# Crystals with the rock-salt structure compared by band gap, density and lattice parameter a

Using PBE+D3(BJ) in VASP 6.6.1, we obtained the band gap, density and lattice parameter a of 13 crystals with the rock-salt structure. The table shows them. Unlike the other columns, the mean atomic mass needs no calculation. The formula gives it.

| crystal | mean atomic mass (u) | band gap (eV) | density (g/cm³) | a (Å) |
|---|---|---|---|---|
| KBr | 59.5 | 4.5 | 2.78 | 6.573 |
| PbSe | 143.1 | 0.3 | 8.24 | 6.133 |
| TiC | 29.9 | 0.0 | 5.03 | 4.292 |
| ZrB | 51.0 | 0.0 | 5.90 | 4.860 |
| PbTe | 167.4 | 0.7 | 8.22 | 6.467 |
| LiH | 4.0 | 2.9 | 0.91 | 3.866 |
| LiBr | 43.4 | 5.3 | 3.70 | 5.381 |
| MgSe | 51.6 | 1.8 | 4.31 | 5.420 |
| NaH | 12.0 | 3.9 | 1.52 | 4.717 |
| SnS | 75.4 | 0.7 | 5.24 | 5.759 |
| PbS | 119.6 | 0.4 | 7.61 | 5.934 |
| NaF | 21.0 | 6.3 | 2.83 | 4.621 |
| BiTe | 168.3 | 0.0 | 8.48 | 6.404 |

Crystals with a higher mean atomic mass tend to have a higher density. Compare KBr with TiC. The mean atomic mass of KBr is higher, at 59.5 u against 29.9 u. But its density is lower, at 2.78 g/cm³ against 5.03 g/cm³. The volume per atom of KBr is 35.6 Å³, compared with 9.9 Å³ for TiC. This outweighs the heavier atoms of KBr, so KBr is the less dense of the two. The mean density is 8.02 g/cm³ among the 3 crystals that contain lead and 4.07 g/cm³ among the remaining ones. Band gaps calculated with PBE+D3(BJ) tend to be too small.